Computed maximum atomic spin moment and mean nearest-neighbour distance, crystals of space group R32

The table lists the maximum atomic spin moment and mean nearest-neighbour distance of 8 crystals of space group R32, calculated with PBEsol in GPAW.

| crystal | max. spin moment of an atom (μB) | mean nearest-neighbour distance (Å) |
|---|---|---|
| CaCeFe2O6 | 2.52 | 1.99 |
| Fe2Pt | 2.69 | 2.62 |
| SrHfFe2O6 | 2.57 | 1.99 |
| YTiAl2O6 | 0.83 | 1.93 |
| LaRu2BiO6 | 0.73 | 2.09 |
| Co5Os | 1.21 | 2.46 |
| VMnO3 | 3.91 | 1.97 |
| VRuO3 | 0.87 | 1.96 |

Knowing the mean nearest-neighbour distance of a crystal in this table says little about its maximum atomic spin moment.